Comparing elastic constant C33, formation energy and Young's modulus across crystals of space group P-6m2 that contain arsenic

The table lists 13 crystals of space group P-6m2 that contain arsenic together with their elastic constant C33, formation energy and Young's modulus. All values were calculated with MACE-MPA-0 in MACE.

```json
[
  {"crystal": "CsBa2AsCl2", "C33 (GPa)": 29.9, "formation energy (eV/atom)": -1.76, "Young's modulus (GPa)": 28.07},
  {"crystal": "RbPb2AsBr2", "C33 (GPa)": 47.7, "formation energy (eV/atom)": -0.89, "Young's modulus (GPa)": 28.35},
  {"crystal": "RbCa4AsO3", "C33 (GPa)": 29.7, "formation energy (eV/atom)": -1.97, "Young's modulus (GPa)": 32.89},
  {"crystal": "Ca4As2Se", "C33 (GPa)": 79.4, "formation energy (eV/atom)": -1.15, "Young's modulus (GPa)": 33.38},
  {"crystal": "CaCdAsCl", "C33 (GPa)": 101.6, "formation energy (eV/atom)": -1.14, "Young's modulus (GPa)": 35.15},
  {"crystal": "CsCa4AsO3", "C33 (GPa)": 35.9, "formation energy (eV/atom)": -1.95, "Young's modulus (GPa)": 39.66},
  {"crystal": "KCa4AsO3", "C33 (GPa)": 42.9, "formation energy (eV/atom)": -1.98, "Young's modulus (GPa)": 42.06},
  {"crystal": "Nb4As2O", "C33 (GPa)": 171.8, "formation energy (eV/atom)": -0.57, "Young's modulus (GPa)": 70.61},
  {"crystal": "La2Be3As4", "C33 (GPa)": 119.5, "formation energy (eV/atom)": -0.60, "Young's modulus (GPa)": 76.02},
  {"crystal": "LaYBe3As4", "C33 (GPa)": 119.0, "formation energy (eV/atom)": -0.57, "Young's modulus (GPa)": 83.04},
  {"crystal": "Y2Be3As4", "C33 (GPa)": 110.1, "formation energy (eV/atom)": -0.55, "Young's modulus (GPa)": 83.77},
  {"crystal": "Hf4BiAsP2", "C33 (GPa)": 213.0, "formation energy (eV/atom)": -1.00, "Young's modulus (GPa)": 183.06},
  {"crystal": "Ta2AsP", "C33 (GPa)": 376.3, "formation energy (eV/atom)": -0.68, "Young's modulus (GPa)": 281.02}
]
```

Most crystals with a higher formation energy also have a higher elastic constant C33. This is a tendency, not a strict rule. Not every pair fits. Compare Y2Be3As4 (formation energy −0.55 eV/atom, elastic constant C33 110.1 GPa) with Hf4BiAsP2 (formation energy −1.00 eV/atom, elastic constant C33 213.0 GPa). The formation energy is higher for Y2Be3As4, and yet the elastic constant C33 is lower. Y2Be3As4 has the highest formation energy in the table, −0.55 eV/atom. At the other end, KCa4AsO3 has the lowest formation energy, −1.98 eV/atom.